Substitution energy and gap between filled and empty levels of sulfur-doped crystals, calculated values

Using VASP with PBE+D3(BJ), the substitution energy and gap between filled and empty levels were calculated for 11 sulfur-doped crystals, and the results are collected below.

```
crystal,crystal structure,defect,substitution energy (eV),gap between filled and empty levels (eV)
Ga2TeSe,P-6m2,"S-doped, cell of 32 atoms",-0.9,0.358
WSe2,P6_3/mmc,"S-doped, cell of 24 atoms",-0.6,0.862
ZrHfSe4,P-3m1,"S-doped, cell of 36 atoms",-0.5,0.128
Ga2In2TeSe3,P3m1,"S-doped, cell of 32 atoms",-0.2,0.188
MnBi2Te2Se2,Cm,"S-doped, cell of 28 atoms",-0.1,0.628
SiPBr,Ima2,"S-doped, cell of 30 atoms",0.4,0.129
CdHgBr4,P-4m2,"S-doped, +0.75% biaxial strain in the (001) plane, cell of 24 atoms",1.9,0.172
NaLiNb2Br12,Pc,"S-doped, cell of 32 atoms",1.9,0.350
CdI2,P6_3mc,"S-doped, cell of 24 atoms",1.9,0.000
YIO,P4/nmm,"S-doped, cell of 24 atoms",2.1,0.000
Cd2BrCl3,P3m1,"S-doped, cell of 24 atoms",2.4,0.000
```

Crystals with a larger gap between filled and empty levels tend to have a lower substitution energy. The tendency does not hold for S-doped NaLiNb2Br12 and S-doped ZrHfSe4. Although S-doped NaLiNb2Br12 has a larger gap between filled and empty levels (0.350 eV, against 0.128 eV for S-doped ZrHfSe4), its substitution energy of 1.9 eV is higher than the -0.5 eV of S-doped ZrHfSe4. Only neutral defects are treated here, and the energies assume exchange of atoms with the pure elements.